Substitution energy and distance to the site's neighbours across gold-doped crystals

Here are 12 gold-doped crystals. Their substitution energy and distance to the site's neighbours were calculated with r2SCAN+rVV10 in the unnamed code.

| crystal | crystal structure | defect | substitution energy (eV) | mean distance to neighbours (Å) |
|---|---|---|---|---|
| Ti | hcp | Au-doped, cell of 36 atoms | -0.80 | 2.8927 |
| AlCuPt2 | P4/mmm | Au-doped, cell of 32 atoms | 0.86 | 2.7549 |
| CuSn | NiAs type | Au-doped, cell of 32 atoms | -0.23 | 2.7366 |
| Zn2CdTe3 | P3m1 | Au-doped, cell of 24 atoms | 1.58 | 2.7080 |
| WSi2 | I4/mmm | Au-doped, cell of 27 atoms | 2.99 | 2.6620 |
| Cu4Pd | C2/m | Au-doped, cell of 30 atoms | 0.27 | 2.6109 |
| InSe | R3m | Au-doped, cell of 28 atoms | 2.17 | 2.5760 |
| Pd2Si | P-62m | Au-doped, cell of 27 atoms | 1.16 | 2.5083 |
| ZnSnAs2 | I-42d | Au-doped, cell of 32 atoms | 1.31 | 2.5058 |
| CdSiP2 | I-42d | Au-doped, cell of 40 atoms | 1.09 | 2.4463 |
| InGaZnO4 | R3m | Au-doped, cell of 28 atoms | 5.21 | 2.2151 |
| Ge3N4 | P6_3/m | Au-doped, cell of 42 atoms | 7.19 | 2.0756 |

- Au-doped Ge3N4 has the highest substitution energy (7.19 eV), Au-doped Ti the lowest (-0.80 eV).
- Where the distance to the site's neighbours is larger, the substitution energy is mostly lower.
- Au-doped WSi2 and Au-doped CdSiP2 go against this: Au-doped WSi2 has the larger distance to the site's neighbours (2.6620 Å vs 2.4463 Å), yet its substitution energy is higher (2.99 eV vs 1.09 eV).
- Averaged over the 3 crystals that contain copper, the substitution energy is 0.30 eV, against 2.43 eV for the rest.

These are neutral defects. Atoms added or removed are taken from or put into the pure elements.